Results for crystals of the CsCl type: lattice parameter a and Debye temperature

The following table covers 7 crystals of the CsCl type. It shows their calculated lattice parameter a and Debye temperature, obtained with MACE-MPA-0 in MACE.

| crystal | a (Å) | elastic Debye temperature (K) |
|---|---|---|
| InPd | 3.292 | 195.5 |
| LuAu | 3.532 | 211.8 |
| MgPd | 3.179 | 296.2 |
| ZrOs | 3.290 | 356.7 |
| MoSb | 3.308 | 365.1 |
| MnNi | 2.934 | 429.5 |
| AlFe | 2.858 | 569.4 |

The Debye temperature is highest for AlFe (569.4 K) and lowest for InPd (195.5 K). Compare the columns for lattice parameter a and Debye temperature. Where the lattice parameter a is larger, the Debye temperature is mostly lower. The tendency does not hold everywhere. Take MoSb and MgPd. The lattice parameter a of MoSb is 3.308 Å and that of MgPd is 3.179 Å, so MoSb has the larger lattice parameter a. Even so, the Debye temperature of MoSb is higher than that of MgPd, 365.1 K compared with 296.2 K. Compare InPd with ZrOs. With a lattice parameter a of 3.292 Å and 3.290 Å, the two are close. With a Debye temperature of 195.5 K and 356.7 K, they are not.